**Calculated change in volume per atom, distance to the site's neighbours and density of states near the Fermi level for point defects in crystals that contain molybdenum**

We ran PBEsol calculations in VASP for 13 point defects in crystals that contain molybdenum, and the table shows the resulting change in volume per atom, distance to the site's neighbours and density of states near the Fermi level.

| crystal | crystal structure | defect | change in volume (%) | mean distance to neighbours (Å) | DOS within 0.4 eV of the Fermi level (states/eV per atom) |
|---|---|---|---|---|---|
| TiAl6Mo | P4/mmm | Si-doped, cell of 32 atoms | -0.6 | 2.7522 | 0.40 |
| ZrMoCS | P-6m2 | 12.5% P | -0.2 | 2.4900 | 0.46 |
| Mo | bcc | 6.25% W | 0.1 | 2.7143 | 0.60 |
| Mn3Pt2Mo3 | P-6m2 | 25% Ga | 0.2 | 2.7054 | 0.88 |
| Ta3WMo3 | R3m | Sc-doped, −2.25% biaxial strain in the (0001) plane, cell of 28 atoms | 0.3 | 2.9426 | 0.56 |
| WMo3 | P4/mmm | 25% Nb, +1.5% biaxial strain in the (001) plane | 0.4 | 2.7505 | 0.55 |
| PtWMo2 | Amm2 | Nb-doped, cell of 32 atoms | 0.5 | 2.8202 | 0.84 |
| WMoSb2P2 | Cm | 25% Te | 0.6 | 2.7124 | 0.38 |
| NbMoN2 | P-6m2 | 25% C | 0.9 | 2.2018 | 0.29 |
| TiMo | CsCl type | Hf-doped, cell of 32 atoms | 1.0 | 2.7698 | 1.45 |
| W3MoSi8 | P2/m | 12.5% In | 5.5 | 2.7224 | 0.24 |
| WMoN2 | P-6m2 | 11.1% Sn | 7.3 | 2.7888 | 0.41 |
| W2Mo3N5 | P-6m2 | 20% P | 7.3 | 2.4488 | 0.57 |

We see no clear connection between density of states near the Fermi level and distance to the site's neighbours across these crystals. Of all entries, W3MoSi8 with 12.5% In has the lowest density of states near the Fermi level and Hf-doped TiMo the highest, at 0.24 states/eV per atom and 1.45 states/eV per atom respectively.